The table listed the maximum gap near the Fermi level, maximum atomic spin moment and change in volume per atom of 11 point defects in crystals that contain oxygen, calculated with r2SCAN in the unnamed code.

```
crystal   crystal structure                      defect  max. gap near the Fermi level (eV)  max. spin moment of an atom (μB)  change in volume (%)
In2Si2O7               C2/m  Ge-doped, cell of 33 atoms                                 2.2                             0.268                -1.027
ScGaO3                   Cm  Hg-doped, cell of 30 atoms                                 2.7                             0.192                 2.654
GeO2                 P3_121  Li-doped, cell of 27 atoms                                 2.2                             0.763                 1.225
ZrO2                 Pca2_1                    12.5% Ca                                 3.6                             0.488                 3.237
HfO2                 Pca2_1                     12.5% H                                 2.9                             0.092                -0.704
GeSnO4                   Pc  Al-doped, cell of 24 atoms                                 2.5                             0.424                 2.062
MgO               rock salt                    12.5% Nb                                 3.8                             1.690                 5.255
BiFeO3                  R3c  Pt-doped, cell of 40 atoms                                 1.2                             3.881                 0.725
Y2Si2O7                C2/m  Ti-doped, cell of 44 atoms                                 3.2                             0.734                -2.373
Y2O3                   Ia-3  Pb-doped, cell of 40 atoms                                 2.9                             0.202                 0.771
Bi2SeO2              I4/mmm  Co-doped, cell of 25 atoms                                 0.7                             1.687                -0.518
```

Between the maximum atomic spin moment and the maximum gap near the Fermi level, the table revealed no consistent tendency. Pt-doped BiFeO3 showed the largest maximum atomic spin moment in the table (3.881 μB), while the smallest maximum atomic spin moment, 0.092 μB, was found for HfO2 with 12.5% H.